## Crystals of space group I-42m: net spin moments per atom

The table lists the net spin moments per atom of 14 crystals of space group I-42m, calculated with r2SCAN in VASP. Before the calculations, the structures were relaxed using PBEsol. Unlike the other columns, the mean atomic mass comes from the formula alone.

| crystal | mean atomic mass (u) | net moment per atom (μB) |
|---|---|---|
| LaYFe2O6 | 43.5 | 0.834 |
| SrEuTi2O6 | 43.1 | 0.694 |
| MnIn2AgSe4 | 88.5 | 0.545 |
| MnIn2AgS4 | 65.1 | 0.541 |
| LaGa2FeO6 | 43.0 | 0.500 |
| LaSc2FeO6 | 38.1 | 0.500 |
| FeCu2GeS4 | 48.0 | 0.500 |
| SrCaRu2O6 | 42.6 | 0.400 |
| SrRu2PbO6 | 59.3 | 0.398 |
| CoCu2SnSe4 | 77.6 | 0.353 |
| CoCu2PbSe4 | 88.6 | 0.301 |
| LaTi2FeO6 | 38.6 | 0.299 |
| ZrTi2PbO6 | 49.0 | 0.202 |
| Ba6VSiO10 | 59.1 | 0.056 |

Values of net spin moment per atom range from 0.056 μB for Ba6VSiO10 to 0.834 μB for LaYFe2O6. The net spin moment per atom does not follow the mean atomic mass in any clear way here. Compare SrRu2PbO6 and Ba6VSiO10: close in mean atomic mass (59.3 u, 59.1 u), they are well apart in net spin moment per atom (0.398 μB, 0.056 μB). Crystals that contain lead (3 in the table) average 0.300 μB in net spin moment per atom, and the rest 0.475 μB.